Calculated maximum shift of a host atom, outward shift of the neighbours and defect formation energy of aluminium vacancies in crystals that contain copper

The 15 aluminium vacancies in crystals that contain copper considered here were each calculated with PET-OMAD-S, using UPET 0.3.1, and their maximum shift of a host atom, outward shift of the neighbours and defect formation energy are collected in the table.

```
crystal	crystal structure	defect	max. shift of a host atom (Å)	mean outward shift of neighbours (Å)	defect formation energy (eV)
Al4Cu	Immm	Al vacancy (next to 8 Al and 4 Cu), cell of 34 atoms	0.57	-0.06	0.486
Al5Cu2AgIr2	Cm	Al vacancy (next to 2 Ag, 2 Al, 3 Cu and 3 Ir), cell of 29 atoms	0.31	-0.03	2.267
Al9CuAg2	P4/mmm	Al vacancy (site 3 of 4), cell of 23 atoms	0.30	-0.08	0.343
Al3Cu2	Immm	Al vacancy (next to 7 Al and 5 Cu), cell of 34 atoms	0.27	-0.06	0.454
AlNiCu	Imm2	Al vacancy, cell of 26 atoms	0.20	-0.04	2.496
YAl8Cu4	I4/mmm	Al vacancy (10-fold site), cell of 25 atoms	0.19	-0.08	0.682
Al9CuAgIr	P4mm	Al vacancy (next to 8 Al and 4 Ir), cell of 23 atoms	0.15	-0.09	0.357
AlCu2Sn	P-6m2	Al vacancy, cell of 31 atoms	0.15	0.08	1.722
Al4CuPt3	R3	Al vacancy (next to 2 Cu and 5 Pt), cell of 31 atoms	0.15	0.00	1.855
Al2Cu	I4/mcm	Al vacancy, cell of 23 atoms	0.13	-0.02	1.180
MgAl2Cu	Cmcm	Al vacancy, cell of 31 atoms	0.11	-0.03	1.433
Al3Cu	P4/mmm	Al vacancy (next to 8 Al and 4 Cu), cell of 31 atoms	0.10	-0.04	0.780
Al5Cu	P-3m1	Al vacancy (site 2 of 5), cell of 47 atoms	0.08	-0.03	0.695
AlCu	P4/mmm	Al vacancy, +1.5% biaxial strain in the (001) plane, cell of 31 atoms	0.07	-0.05	0.388
AlCu6Sn	Pmm2	Al vacancy, cell of 31 atoms	0.03	-0.01	2.221
```

The outward shift of the neighbours ranges from -0.09 Å for the Al vacancy in Al9CuAgIr to 0.08 Å for the Al vacancy in AlCu2Sn. Crystals with a larger outward shift of the neighbours tend to have a higher defect formation energy as well, although the trend is not without exceptions. One departure from the trend concerns the Al vacancy in Al2Cu and the Al vacancy in AlNiCu. With -0.02 Å against -0.04 Å, the Al vacancy in Al2Cu has the larger outward shift of the neighbours, but its defect formation energy (1.180 eV) is lower than that of the Al vacancy in AlNiCu (2.496 eV). Of the crystals in the table, 3 contain silver. Their outward shift of the neighbours averages -0.07 Å, against -0.03 Å for the others. All defects are taken as neutral. Their energies are given for atoms exchanged with the pure elements.